Crystals of space group R3m that contain carbon: minimum optical phonon frequency, mean nearest-neighbour distance, elastic constant C11 and elastic constant C33

The 14 crystals of space group R3m that contain carbon in the table are listed with their minimum optical phonon frequency, mean nearest-neighbour distance, elastic constant C11 and elastic constant C33. These were obtained from calculations with PET-OMAD-S in UPET 0.3.1.

```
crystal	min. optical phonon at Γ (cm⁻¹)	mean nearest-neighbour distance (Å)	C11 (GPa)	C33 (GPa)
Ta3GeSnC3	41	2.1257	218	306.12
Ta3Nb2C5	63	2.1131	259	188.59
Si6SnC	103	2.1520	177	164.15
HfVWC2	90	2.1239	422	420.98
Si3GeSnC3	88	1.9819	234	300.59
Hf3CN	87	2.2443	347	329.39
Zr3HfWC5	87	2.2777	458	434.00
HfTiC	197	2.1555	269	218.96
TiWCN	194	2.1147	495	481.16
NbVBC	191	2.1376	466	411.52
GePb2C	38	2.4124	71	90.26
Ge2Sn5C3	22	2.3501	104	101.72
Al2CS	148	2.0352	219	177.71
TaNbC2	102	2.0719	316	321.60
```

In the table, TiWCN has the highest elastic constant C33, at 481.16 GPa, and GePb2C has the lowest elastic constant C33, at 90.26 GPa. The elastic constant C33 and the elastic constant C11 tend to rise together. Compare Ta3GeSnC3 with Ta3Nb2C5: the elastic constant C33 is 306.12 GPa and 188.59 GPa, so Ta3GeSnC3 has the higher elastic constant C33. The elastic constant C11 of Ta3GeSnC3 (218 GPa) is nevertheless lower than that of Ta3Nb2C5 (259 GPa). For the 3 crystals that contain tungsten, the elastic constant C33 averages 445.38 GPa, compared with 237.33 GPa for all others.